# Table of substitution energy and distance to the site's neighbours for point defects in crystals that contain selenium

This data set lists the substitution energy and distance to the site's neighbours of 14 point defects in crystals that contain selenium, all calculated with MACE-MPA-0+D3(BJ) in MACE 0.3.16.

```
crystal	crystal structure	defect	substitution energy (eV)	mean distance to neighbours (Å)
ScSbTeSe2	R3m	Br-doped, cell of 35 atoms	0.09	3.0504
MoSe2	P6_3/mmc	Y-doped, cell of 24 atoms	-0.17	2.7018
Hg2TeSe	R3m	Ag-doped, cell of 28 atoms	0.15	2.6869
HfSnSe4	P-3m1	Ga-doped, cell of 24 atoms	3.46	2.6422
Al2TeSe	–	Sb-doped, sheet, cell of 36 atoms	1.60	2.6418
ZrSn2Se2S4	P3m1	Hf-doped, cell of 36 atoms	-0.11	2.6004
Al4Se3S	P3m1	Cd-doped, cell of 32 atoms	1.20	2.5646
ZrHfSeS3	P3m1	P-doped, cell of 36 atoms	1.99	2.5452
WMoSe2S2	P-6m2	Sc-doped, cell of 24 atoms	-1.12	2.5083
In6TeSe3S2	–	P-doped, sheet, cell of 36 atoms	1.69	2.5069
Sn2SeS3	P3m1	V-doped, cell of 24 atoms	-0.52	2.4701
GaCuSe2	I-42d	Zn-doped, cell of 32 atoms	0.17	2.4399
W3MoSe8	P-6m2	S-doped, cell of 36 atoms	-0.45	2.4330
MoSeS	Cm	P-doped, cell of 24 atoms	1.66	2.4051
```

No clear trend connects the substitution energy with the distance to the site's neighbours here. The substitution energy ranges from -1.12 eV for Sc-doped WMoSe2S2 up to 3.46 eV for Ga-doped HfSnSe4.

The energies listed for the defects assume that the defects are neutral and that atoms are exchanged with the pure elements.